Below are the work function and surface energy of 15 films with (100) faces. None of these numbers comes from experiment. They were all calculated in the unnamed code at the r2SCAN level.

```
crystal        crystal structure    film  work function (eV)  surface energy (J/m²)
RuWN(100)                 P4/nmm   5.6 Å                4.90                  2.397
Ni3Sn(100)                  Pmmn   8.4 Å                4.80                  1.573
GaNi7P2(100)              I4/mmm   3.6 Å                4.75                  1.877
Ni2SiGe(100)                P2_1   4.5 Å                4.66                  0.717
ReGe2(100)                  C2/m   4.0 Å                4.61                  1.728
TaAl3(100)                I4/mmm  11.5 Å                4.39                  2.161
AuPdSn8(100)                C222  13.2 Å                4.32                  0.612
W5Mo2(100)                  Fmmm   7.9 Å                4.26                  4.051
TaNb4Ru5(100)               C2/m   6.6 Å                4.15                  2.591
Al3NiRu(100)                I4mm   6.1 Å                3.97                  2.450
Zr3HfN4(100)                Imm2   7.9 Å                3.89                  2.614
Nb8Au(100)                I4/mmm  14.5 Å                3.78                  2.908
Zr2N(100)                 rutile   5.4 Å                3.51                  2.399
ScNbB2(100)               Pmn2_1   4.7 Å                3.47                  2.527
Ti2N(100)                 rutile  19.8 Å                3.46                  3.035
```

The work function and the surface energy tend to move in opposite directions in this table. A crystal with a larger work function will most often have a lower surface energy. A few may break the pattern. Not every pair follows the trend. For RuWN(100) the work function is 4.90 eV and the surface energy is 2.397 J/m². For AuPdSn8(100) they are 4.32 eV and 0.612 J/m². So RuWN(100) has the larger work function, but its surface energy is higher. W5Mo2(100) and Zr2N(100) likewise go against the tendency. With 4.26 eV, W5Mo2(100) has a larger work function than Zr2N(100), which has 3.51 eV. But the surface energy of W5Mo2(100) is higher: 4.051 J/m², compared with 2.399 J/m² for Zr2N(100). Compare two groups. Group one: the 3 crystals that contain niobium, with a mean work function of 3.80 eV. Group two: the rest, with 4.29 eV. Which crystal has the largest work function? It is RuWN(100), at 4.90 eV. The smallest belongs to Ti2N(100), at 3.46 eV.